### Calculated mean nearest-neighbour distance, density and formation energy of crystals that contain bismuth

For 11 crystals that contain bismuth, the mean nearest-neighbour distance, density and formation energy have been calculated with PET-OMat-S, using UPET 0.3.1. The results are collected in the table below. The mean atomic mass is given by the composition and is therefore independent of the calculations reported here.

| crystal | mean nearest-neighbour distance (Å) | mean atomic mass (u) | density (g/cm³) | formation energy (eV/atom) |
|---|---|---|---|---|
| NbSiBi (P4/nmm) | 2.760 | 110 | 9.16 | -0.18 |
| SnBi2Se4 (I-4m2) | 2.931 | 122 | 6.75 | -0.30 |
| NbMnBi2 (P-3m1) | 2.863 | 141 | 9.82 | 0.35 |
| K2AgBi (Cmcm) | 3.243 | 99 | 4.40 | -0.33 |
| BiTe3 (R3m) | 3.209 | 148 | 7.41 | 0.06 |
| Ba2InBi (Amm2) | 3.426 | 150 | 5.86 | -0.67 |
| TlBi (zinc blende) | 3.037 | 207 | 7.96 | 0.21 |
| Y8Bi3SbS6 (P-6m2) | 2.835 | 92 | 5.36 | -1.43 |
| InAu4Bi (R3) | 2.914 | 185 | 14.43 | -0.08 |
| Nb2BiAsS4 (P-3m1) | 2.549 | 75 | 5.94 | -0.72 |
| Sn2Bi2Se5 (Cm) | 2.831 | 117 | 6.35 | -0.38 |

On the whole, density and formation energy move in the same direction across the table, although individual crystals depart from this. One departure from the trend concerns Nb2BiAsS4 and K2AgBi. With a density of 5.94 g/cm³, Nb2BiAsS4 lies above K2AgBi at 4.40 g/cm³, but its formation energy, -0.72 eV/atom, is lower than that of K2AgBi, -0.33 eV/atom. The values of formation energy are bounded by those of NbMnBi2 and Y8Bi3SbS6, at 0.35 eV/atom and -1.43 eV/atom respectively.